The following table contains calculated density and volume per atom for 7 crystals that contain niobium. The calculations were done with r2SCAN in the unnamed code.

```
crystal	structure	density (g/cm³)	volume per atom (Å³)
NbCrC2	P-6m2	7.1	9.9
ZrNb3C4	Cmmm	7.4	11.6
TaNbAs2O10	Pm	5.6	12.5
TiTaNb2C2	P3m1	8.8	13.8
ZrTi2NbSi8	Amm2	4.7	15.0
TiNbAl5W	P4/mmm	6.0	15.8
NbSn2	Fddd	8.1	22.5
```

NbSn2 has the largest volume per atom in the table, at 22.5 Å³, while the smallest volume per atom, 9.9 Å³, belongs to NbCrC2. The density and the volume per atom do not appear to be related in any clear way here. The density of a crystal is its mean atomic mass divided by its volume per atom. For masses in u and volumes in Å³, the factor 1.6605 converts the quotient to g/cm³. The mean volume per atom is 11.8 Å³ among the 3 crystals that contain carbon and 16.4 Å³ among the others.